Here we look at 8 crystals that contain hafnium. Their band gaps, as listed below, are results of calculations with rSCAN, performed in VASP 6.6.1. The crystal structures used here had previously been relaxed with r2SCAN. The mean atomic mass given in the table is not a result of the calculations. It follows directly from the chemical formula.

| crystal | structure | band gap (eV) | mean atomic mass (u) |
|---|---|---|---|
| HfPdGe | P4/nmm | 0.00 | 119 |
| Hf2TiNbSe8 | Cmm2 | 0.00 | 94 |
| HfSi2 | Cmcm | 0.00 | 78 |
| HfNbN2 | R-3m | 0.00 | 75 |
| HfGeO4 | C2/m | 4.22 | 53 |
| Ba2SrHfTi2O9 | Cmmm | 2.51 | 52 |
| Hf2TiSiO8 | Pm | 2.30 | 47 |
| BaHfAl2O6 | P4/mmm | 2.50 | 47 |

Compare HfGeO4 with Ba2SrHfTi2O9. With a mean atomic mass of 53 u and 52 u respectively, they are very close in this respect, whereas the band gap is 4.22 eV for HfGeO4 and 2.51 eV for Ba2SrHfTi2O9. The table suggests an inverse connection between mean atomic mass and band gap. Crystals with a higher mean atomic mass usually show a smaller band gap. The tendency does not hold for every pair. Compare HfGeO4 and Hf2TiSiO8: HfGeO4 has the higher mean atomic mass (53 u against 47 u), while its band gap is larger (4.22 eV against 2.30 eV). Of the crystals in the table, 4 contain oxygen. Their mean band gap is 2.88 eV, whereas the remaining crystals have a mean of 0.00 eV.